Computed elastic constant C12 and formation energy of crystals of space group P3m1

Here we have 16 crystals of space group P3m1, and the table gives their elastic constant C12 and formation energy as we calculate them with PET-OMat-S in UPET 0.3.1.

```
crystal,C12 (GPa),formation energy (eV/atom)
CdPbSe2,24.9,-0.4882
MnFe2Co,32.4,0.0449
AlIn2As3,34.2,-0.2916
Zn4Se3S,41.8,-0.7274
Zr2Fe8WMo,45.2,-0.0755
Al8P3N5,64.2,-0.8685
NiAg2Sn,68.5,0.1371
Y3Al2GaN6,80.1,-1.1512
Mn2Co5Pt3,99.4,0.0891
Al2GaSb2N,99.9,0.0824
Mn3PtRu2Sb3,101.8,-0.0945
Co5NiAg6,110.2,0.2940
In3Ni2Au3Pd4,118.6,-0.2336
TiCo8W3,139.2,-0.0607
HfNbCrN3,185.6,-1.0736
CoRu6Mo3,203.5,0.1090
```

In this table, formation energy and elastic constant C12 don't track each other in any clear way.